**Crystals of space group C2/m: formation energy, density and volume per atom**

Calculated formation energy, density and volume per atom are tabulated for 15 crystals of space group C2/m. Calculations were done with PBEsol in the unnamed plane-wave code. The mean atomic mass column is fixed by composition and is not a result of the calculations. It is not shown by calculations of this kind that all these crystals can be made. Some have only been described on paper.

<table>
<tr><th>crystal</th><th>formation energy (eV/atom)</th><th>density (g/cm³)</th><th>mean atomic mass (u)</th><th>volume per atom (Å³)</th></tr>
<tr><td>MgAl3B8</td><td>-0.116</td><td>3.086</td><td>16.0</td><td>8.6</td></tr>
<tr><td>YS2</td><td>-1.822</td><td>3.826</td><td>51.0</td><td>22.1</td></tr>
<tr><td>Cs2LiGaH4F2</td><td>-1.116</td><td>4.031</td><td>38.5</td><td>15.8</td></tr>
<tr><td>Sc3Al2N5</td><td>-1.691</td><td>4.267</td><td>25.9</td><td>10.1</td></tr>
<tr><td>Sr4MnCuO6</td><td>-2.302</td><td>5.452</td><td>47.1</td><td>14.3</td></tr>
<tr><td>Ti2SiGe</td><td>-0.569</td><td>5.476</td><td>49.1</td><td>14.9</td></tr>
<tr><td>BaSe3</td><td>-1.032</td><td>5.519</td><td>93.6</td><td>28.1</td></tr>
<tr><td>Y3Sc2GaN6</td><td>-1.525</td><td>5.618</td><td>42.5</td><td>12.6</td></tr>
<tr><td>NaAl3Ag2O6</td><td>-2.091</td><td>5.651</td><td>34.6</td><td>10.2</td></tr>
<tr><td>Sr3Ir2S7</td><td>-1.053</td><td>5.786</td><td>72.6</td><td>20.8</td></tr>
<tr><td>In3Sn</td><td>-0.005</td><td>7.426</td><td>115.8</td><td>25.9</td></tr>
<tr><td>WMoSi4</td><td>-0.528</td><td>8.152</td><td>65.4</td><td>13.3</td></tr>
<tr><td>Y2ScAu3O6</td><td>-2.256</td><td>8.255</td><td>75.8</td><td>15.2</td></tr>
<tr><td>TiWGe</td><td>-0.221</td><td>10.575</td><td>101.4</td><td>15.9</td></tr>
<tr><td>Ni8PtRu3</td><td>0.142</td><td>11.552</td><td>80.7</td><td>11.6</td></tr>
</table>

Where the density is higher, the mean atomic mass is usually higher as well. Compare NaAl3Ag2O6 (density 5.651 g/cm³, mean atomic mass 34.6 u) with YS2 (density 3.826 g/cm³, mean atomic mass 51.0 u). NaAl3Ag2O6 has the higher density, yet the lower mean atomic mass. YS2 has the heavier atoms but is still less dense than NaAl3Ag2O6. Its atoms take up more room (22.1 Å³ against 10.2 Å³ per atom), and density is mean atomic mass over volume per atom. That explains the difference. The tendency is also broken by WMoSi4 and BaSe3. The density of WMoSi4 is higher than that of BaSe3 (8.152 g/cm³ compared with 5.519 g/cm³), yet WMoSi4 shows a lower mean atomic mass (65.4 u compared with 93.6 u). Volume per atom: 28.1 Å³ for BaSe3, 13.3 Å³ for WMoSi4. This accounts for the lower density of BaSe3, even though its atoms are heavier, because density is mean atomic mass divided by volume per atom. The density of Sr4MnCuO6 (5.452 g/cm³) is close to that of BaSe3 (5.519 g/cm³). Their mean atomic mass, however, is 47.1 u and 93.6 u respectively. The 3 crystals that contain aluminium have a mean density of 4.335 g/cm³, the others a mean of 6.806 g/cm³. The highest density is found for Ni8PtRu3 (11.552 g/cm³), the lowest for MgAl3B8 (3.086 g/cm³).